The values in this table are maximum zone-centre phonon frequency without LO shift, density and minimum optical phonon frequency for 10 crystals that contain silver, calculated in VASP 6.6.1 at the PBEsol level.

\begin{tabular}{lrrrr}
\hline
crystal & structure & max. phonon at Γ, no LO shift (cm⁻¹) & density (g/cm³) & min. optical phonon at Γ (cm⁻¹) \\
\hline
MgAl2AgAu2 & P-3m1 & 272.65 & 9.71 & 60.66 \\
CuAgO & Cmme & 676.60 & 7.09 & 33.67 \\
InAg2Au & P3m1 & 165.46 & 12.09 & 46.81 \\
NiAg2Sn & Heusler & 164.60 & 10.01 & 107.22 \\
Nb3Ag & Cu3Au type & 225.73 & 9.32 & 143.14 \\
InCu2Ag & F-43m & 176.39 & 9.58 & 115.86 \\
AgSn & NiAs type & 191.52 & 8.37 & 84.14 \\
NiAgSi4 & P4/mmm & 343.30 & 5.02 & 60.96 \\
CdAg2 & I4/mmm & 137.75 & 10.29 & 126.48 \\
AlAgSe2 & P3m1 & 360.38 & 5.82 & 52.47 \\
\hline
\end{tabular}

The density and the maximum zone-centre phonon frequency without LO shift broadly run in opposite directions here. A higher density usually means a lower maximum zone-centre phonon frequency without LO shift, though not in every case. The trend does not hold everywhere. MgAl2AgAu2 has a higher density than AgSn (9.71 g/cm³ vs. 8.37 g/cm³), and still its maximum zone-centre phonon frequency without LO shift (272.65 cm⁻¹) is higher than that of AgSn (191.52 cm⁻¹). The highest density in the table belongs to InAg2Au (12.09 g/cm³), and the lowest to NiAgSi4 (5.02 g/cm³).